Films with (11-20) faces that contain carbon and their mean nearest-neighbour distance and surface energy

This section treats 9 films with (11-20) faces that contain carbon. The table gives their mean nearest-neighbour distance and surface energy, each computed with SevenNet-0 in SevenNet 0.13.0.

\begin{tabular}{lrrrr}
\hline
crystal & crystal structure & film & mean nearest-neighbour distance (Å) & surface energy (J/m²) \\
\hline
TiMoC2(11-20) & R-3m & 4.5 Å & 2.125 & 3.0 \\
Ta2C(11-20) & R-3m & 4.6 Å & 2.114 & 2.8 \\
Nb2C(11-20) & CdI2 type & 7.8 Å & 2.139 & 2.8 \\
Ta2CS(11-20) & R-3m & 14.6 Å & 2.262 & 1.5 \\
Ta2SeC(11-20) & P-6m2 & 9.5 Å & 2.290 & 1.3 \\
SnGeSiC(11-20) & R3m & 7.5 Å & 2.061 & 0.7 \\
SiPbC2(11-20) & P3m1 & 6.8 Å & 2.007 & 0.6 \\
CaCN2(11-20) & R-3m & 7.4 Å & 1.518 & 0.6 \\
Si3SnC2(11-20) & P3m1 & 5.3 Å & 1.957 & 0.3 \\
\hline
\end{tabular}

The surface energy spans a range from 0.3 J/m² for Si3SnC2(11-20) to 3.0 J/m² for TiMoC2(11-20). Crystals with a higher surface energy mostly have a larger mean nearest-neighbour distance as well. Compare TiMoC2(11-20) with Ta2SeC(11-20). The surface energy of TiMoC2(11-20) is higher (3.0 J/m² against 1.3 J/m²), while its mean nearest-neighbour distance is smaller (2.125 Å against 2.290 Å). The 3 crystals that contain silicon have a mean surface energy of 0.5 J/m², the others one of 2.0 J/m².